# Table of maximum zone-centre phonon frequency without LO shift and elastic constant C11 for crystals of space group R-3m

The maximum zone-centre phonon frequency without LO shift and elastic constant C11 shown for these 15 crystals of space group R-3m come from SevenNet-0 calculations run in SevenNet 0.13.0.

```
crystal     max. phonon at Γ, no LO shift (cm⁻¹)  C11 (GPa)
ScZrC2                                     711.6     364.68
NaCu3O2                                    631.7      81.32
Zr4C3O                                     614.7     377.46
NaYF4                                      432.7     120.45
KBiO2                                      394.0     112.83
CaLi4CdSi2                                 379.2      81.53
V2CoRuSi2                                  321.1     181.30
Al4CoAgRu2                                 311.7     243.08
Ba2IN                                      285.3      52.39
CaGeS2                                     280.4     115.67
CaSnS2                                     261.4      84.94
CaPbS2                                     254.5      87.22
Mn3Fe2Co3                                  228.9     184.09
TiTaW2Mo4                                  226.6     307.45
CuSbSe2                                    154.4      73.30
```

Of the crystals listed, ScZrC2 has the highest maximum zone-centre phonon frequency without LO shift, at 711.6 cm⁻¹, and CuSbSe2 the lowest, at 154.4 cm⁻¹. No clear link between the elastic constant C11 and the maximum zone-centre phonon frequency without LO shift appears in these data. The maximum zone-centre phonon frequency without LO shift decreases steadily along CaGeS2 280.4 cm⁻¹, CaSnS2 261.4 cm⁻¹, CaPbS2 254.5 cm⁻¹, where only one element changes down its group. A near match in elastic constant C11 (81.32 GPa for NaCu3O2, 81.53 GPa for CaLi4CdSi2) comes with a clear gap in maximum zone-centre phonon frequency without LO shift (631.7 cm⁻¹ against 379.2 cm⁻¹).